Calculations with HSE06 in VASP provided the band gaps of the 10 crystals of space group C2/m collected in the following table. Prior to these calculations, the structures were relaxed with PBEsol. The mean atomic mass follows from the formula of each compound and is included for reference, not as a calculated result.

```
crystal,mean atomic mass (u),band gap (eV)
Si3SnO8,28,5.315
BiTeS,123,0.000
CoRuBi2O6,67,0.000
Ba2LaNbO6,60,4.633
Mn2SeS,55,2.264
BiSbS3,85,0.000
Ba2LaTaO6,69,5.103
ScAlO3,24,6.183
Ba2LaVO6,56,2.921
MgGeO3,29,4.549
```

- Descending one group of the periodic table in a single element gives the series Ba2LaVO6 2.921 eV, Ba2LaNbO6 4.633 eV, Ba2LaTaO6 5.103 eV, along which the band gap increases throughout.
- The table shows a tendency for the band gap to decrease as the mean atomic mass increases, such that crystals with a higher mean atomic mass mostly have a smaller band gap.
- Ba2LaTaO6 and Mn2SeS do not follow the tendency. The mean atomic mass is 69 u for Ba2LaTaO6 and 55 u for Mn2SeS, so higher for Ba2LaTaO6, while the band gap of Ba2LaTaO6 (5.103 eV) is larger than that of Mn2SeS (2.264 eV).

It should be recognized that such calculations cannot determine whether every crystal listed can actually be prepared. Several are known only from theory.